### Computed net spin moment per atom, degree of spin polarisation near the Fermi level and density of states near the Fermi level of crystals that contain cobalt

We look at 14 crystals that contain cobalt in this table. The net spin moment per atom, degree of spin polarisation near the Fermi level and density of states near the Fermi level were calculated with PBEsol, using FLEUR. The geometry of each crystal was relaxed earlier, using r2SCAN. The mean atomic mass is not a calculated result. It follows from the formula.

```
crystal,structure,mean atomic mass (u),net moment per atom (μB),degree of spin polarisation (%),DOS within 0.2 eV of the Fermi level (states/eV per atom)
NbCo2Pt,P4/mmm,101.5,0.19,41,0.514
CoPd3,P6_3/mmc,94.5,0.77,73,1.418
CoNiCuIr,P3m1,93.3,0.70,34,1.066
Fe2CoNi3Pt2,Pmmm,92.1,1.31,44,0.665
Al4CoPtRh2,Cmmm,71.0,0.11,16,0.412
Al3CoNiPt,Amm2,65.6,0.12,18,0.564
AlCoAg,half-Heusler,64.6,0.47,74,1.839
AlCoRu,half-Heusler,62.3,0.73,11,0.737
Al4Co2Pt,Cm,60.1,0.08,34,0.602
ZnFeCo2,Heusler,59.8,1.21,48,0.766
CdCoO2,P4/nmm,50.8,0.76,97,0.757
TiAl3Co3Mo,R-3m,50.2,0.17,8,0.802
AlCoCu,half-Heusler,49.8,0.20,40,1.039
Al2CoNi,Heusler,42.9,0.07,10,0.736
```

Fe2CoNi3Pt2 has the largest net spin moment per atom in the table, at 1.31 μB. Al2CoNi has the smallest net spin moment per atom, at 0.07 μB. Crystals with a higher degree of spin polarisation near the Fermi level tend to have a larger net spin moment per atom as well. Compare NbCo2Pt with AlCoRu. The degree of spin polarisation near the Fermi level is 41 % for NbCo2Pt and 11 % for AlCoRu. By the tendency, you would expect the opposite of what we find: the net spin moment per atom of NbCo2Pt is smaller, 0.19 μB against 0.73 μB. AlCoAg against Fe2CoNi3Pt2 breaks the tendency too. The degree of spin polarisation near the Fermi level is 74 % for AlCoAg and 44 % for Fe2CoNi3Pt2, so AlCoAg has the higher degree of spin polarisation near the Fermi level. Even so, AlCoAg has the smaller net spin moment per atom, with 0.47 μB against 1.31 μB. The 8 crystals that contain aluminium have a mean net spin moment per atom of 0.24 μB. For the others the mean is 0.82 μB.